**Point defects in crystals that contain phosphorus: calculated outward shift of the neighbours, maximum shift of a host atom and defect formation energy**

The table below lists the outward shift of the neighbours, maximum shift of a host atom and defect formation energy of 9 point defects in crystals that contain phosphorus. I calculated all values with PBEsol in VASP.

| crystal | crystal structure | defect | mean outward shift of neighbours (Å) | max. shift of a host atom (Å) | defect formation energy (eV) |
|---|---|---|---|---|---|
| Ni2P | P-62m | P-on-Ni antisite (11-fold site), cell of 27 atoms | 0.03 | 0.31 | 4.145 |
| CaZn2P2 | P-3m1 | Ca-on-Zn antisite, cell of 30 atoms | 0.17 | 0.19 | -0.179 |
| Al2Ga2PN3 | P3m1 | P-on-N antisite (site 2 of 3), cell of 32 atoms | 0.24 | 0.38 | 2.465 |
| GaIn2As2P | P-4m2 | Ga-on-In antisite (next to 2 As and 2 P), cell of 24 atoms | -0.14 | 0.15 | -0.247 |
| Be2Si2As3P | Pm | Be-on-As antisite (site 1 of 3), cell of 32 atoms | 0.02 | 0.15 | 3.507 |
| Al2GaInP4 | P3m1 | Ga vacancy, cell of 31 atoms | -0.08 | 0.10 | 4.167 |
| In3AsP2 | Pmm2 | In-on-As antisite, cell of 24 atoms | 0.11 | 0.14 | 2.139 |
| Al6SbAs3P2 | Cm | Sb-on-Al antisite (site 2 of 4), cell of 36 atoms | 0.18 | 0.35 | 2.311 |
| Au2PbP2 | Cmcm | Au vacancy (3-fold site), cell of 29 atoms | -0.18 | 1.04 | 0.771 |

Of all the crystals here, the P-on-N antisite in Al2Ga2PN3 has the largest outward shift of the neighbours (0.24 Å), while the Au vacancy in Au2PbP2 has the smallest (-0.18 Å). As far as this table goes, the maximum shift of a host atom does not follow the outward shift of the neighbours in any recognisable way.

The defects are neutral, and their energies are for atoms exchanged with the pure elements.